## Computed surface energy, work function and density of states near the Fermi level in films with (100) faces

Below are 12 films with (100) faces. Their surface energy, work function and density of states near the Fermi level come from PBEsol calculations run in VASP 6.6.1.

```
crystal        crystal structure    film  surface energy (J/m²)  work function (eV)  DOS within 0.2 eV of the Fermi level (states/eV per atom)
PdPt4(100)                  C2/m   8.0 Å                    2.2                5.62                                                        1.7
MnCoB2(100)               Pmn2_1   9.0 Å                    3.4                5.08                                                        0.5
Pd4S(100)                P-42_1c  10.2 Å                    1.7                4.88                                                        0.8
Ni4BiAs3(100)               Imm2   5.5 Å                    1.1                4.62                                                        0.5
Ga3Co(100)              P4_2/mnm   9.3 Å                    1.7                4.41                                                        0.6
TaWMo(100)                  I4mm   9.5 Å                    4.0                4.28                                                        1.0
LaAl3Au(100)                I4mm   4.4 Å                    1.4                4.16                                                        0.6
TaNbC2(100)                 C2/m  11.0 Å                    3.5                4.07                                                        0.4
TiMoC(100)                 I-4m2   4.2 Å                    2.3                3.99                                                        0.7
ZrHfN2(100)                 Pmmn   7.9 Å                    2.8                3.87                                                        0.5
Li2Sn5(100)               P4/mbm   5.1 Å                    0.5                3.80                                                        0.4
TiW2(100)                   Fmmm   4.7 Å                    3.3                3.72                                                        1.1
```

Knowing the density of states near the Fermi level of a crystal in this set says little about its work function.